## Bulk modulus, elastic constant C13 and elastic constant C33 across a set of crystals of two elements

In UPET 0.3.1, with PET-OMat-S, the bulk modulus, elastic constant C13 and elastic constant C33 were calculated for 11 crystals of two elements, and the table reports the results.

| crystal | bulk modulus (GPa) | C13 (GPa) | C33 (GPa) |
|---|---|---|---|
| Al3Co (R-3m) | 103.18 | 60.22 | 201 |
| Ge7Pb (P3m1) | 47.70 | 25.13 | 100 |
| Pt5B4 (P6_3/mmc) | 233.89 | 225.89 | 217 |
| ZnS (P4_2/mnm) | 64.18 | 43.83 | 131 |
| In2Co3 (R-3m) | 98.58 | 50.56 | 166 |
| Cr2Al (I4/mmm) | 106.22 | 56.81 | 238 |
| Co2As (P4/nmm) | 159.44 | 112.14 | 357 |
| Ge3C (R3m) | 81.68 | 53.25 | 181 |
| Si2Ge (P3m1) | 75.39 | 29.57 | 168 |
| Nb5C6 (P6_3/mcm) | 235.17 | 168.86 | 369 |
| Hf4Tl3 (P6/mmm) | 99.42 | 50.13 | 208 |

At 369 GPa, the elastic constant C33 of Nb5C6 is the highest in the set. That of Ge7Pb, 100 GPa, is the lowest. Taken over the whole table, a higher elastic constant C33 is mostly found together with a higher bulk modulus. With a bulk modulus of 103.18 GPa, Al3Co exceeds Hf4Tl3 (99.42 GPa) in this respect, yet the elastic constant C33 of Al3Co, 201 GPa, is lower than that of Hf4Tl3, 208 GPa. The 3 crystals that contain germanium have a mean elastic constant C33 of 150 GPa, the others one of 236 GPa. Consider Pt5B4 and Nb5C6: the bulk moduli are nearly equal, 233.89 GPa and 235.17 GPa, but the elastic constants C33 are 217 GPa and 369 GPa.